## Table of outward shift of the neighbours and maximum shift of a host atom for point defects in crystals that contain gallium

This table summarises the outward shift of the neighbours and maximum shift of a host atom of 7 point defects in crystals that contain gallium. Each value comes from a PBEsol calculation run in VASP.

| crystal | crystal structure | defect | mean outward shift of neighbours (Å) | max. shift of a host atom (Å) |
|---|---|---|---|---|
| GaBAsP | R3m | B-on-P antisite, cell of 28 atoms | -0.25 | 0.4 |
| GaAlSb2 | P3m1 | Ga vacancy (site 2 of 3), cell of 35 atoms | -0.36 | 0.4 |
| GaAlP2 | R3m | P vacancy (next to 3 Al and 1 Ga), cell of 27 atoms | -0.22 | 0.2 |
| LuGa3 | Cu3Au type | Ga vacancy, cell of 31 atoms | -0.04 | 0.1 |
| AlGa2InP4 | R3m | P vacancy (next to 3 Al and 1 Ga), cell of 31 atoms | -0.11 | 0.4 |
| AlGaInN3 | P3m1 | Al-on-Ga antisite (site 2 of 2), cell of 36 atoms | -0.05 | 0.1 |
| Al5Ga3Sb4As4 | P3m1 | As-on-Al antisite (site 2 of 5), cell of 48 atoms | 0.11 | 0.2 |

- The As-on-Al antisite in Al5Ga3Sb4As4 tops the table for outward shift of the neighbours with 0.11 Å, while the Ga vacancy in GaAlSb2 comes last with -0.36 Å.
- There is a broad tendency for a larger maximum shift of a host atom to go with a smaller outward shift of the neighbours.
- The tendency does not hold for the As-on-Al antisite in Al5Ga3Sb4As4 and the Al-on-Ga antisite in AlGaInN3. The maximum shift of a host atom is 0.2 Å for the As-on-Al antisite in Al5Ga3Sb4As4 and 0.1 Å for the Al-on-Ga antisite in AlGaInN3, while the outward shift of the neighbours is 0.11 Å and -0.05 Å respectively, so the outward shift of the neighbours of the As-on-Al antisite in Al5Ga3Sb4As4 is larger.